The table holds 9 crystals that contain sulfur. It lists their volume per atom, effective hole mass and effective electron mass. The unnamed code was used to compute these with r2SCAN.

```
crystal           volume per atom (Å³)  hole mass (mₑ)  electron mass (mₑ)
In2S3 (Cc)                      26.865            0.81                 0.2
Cu2AgC3S3N3 (Cm)                18.618            0.75                 0.6
YAgS2 (P-42_1m)                 21.916            0.67                 0.5
AlGaS3 (R-3)                    17.712            0.63                 0.7
Ag4SO (P-43m)                   21.568            0.53                 0.4
Ca6SeS5 (P-62m)                 23.906            0.51                 0.5
Tl3AsSe2S (Cm)                  29.417            0.45                 0.4
MgPb2S3 (P-3m1)                 23.590            0.25                 0.3
Cd3HgTe3S (R3m)                 32.647            0.18                 0.1
```

The volume per atom mostly falls as the effective electron mass grows. A few crystals may break this pattern. Ca6SeS5 and Ag4SO go against this tendency. Ca6SeS5 has the larger effective electron mass, 0.5 mₑ against 0.4 mₑ. Yet its volume per atom is larger, 23.906 Å³ against 21.568 Å³. The 3 crystals that contain silver have a mean volume per atom of 20.701 Å³. The remaining crystals average 25.689 Å³.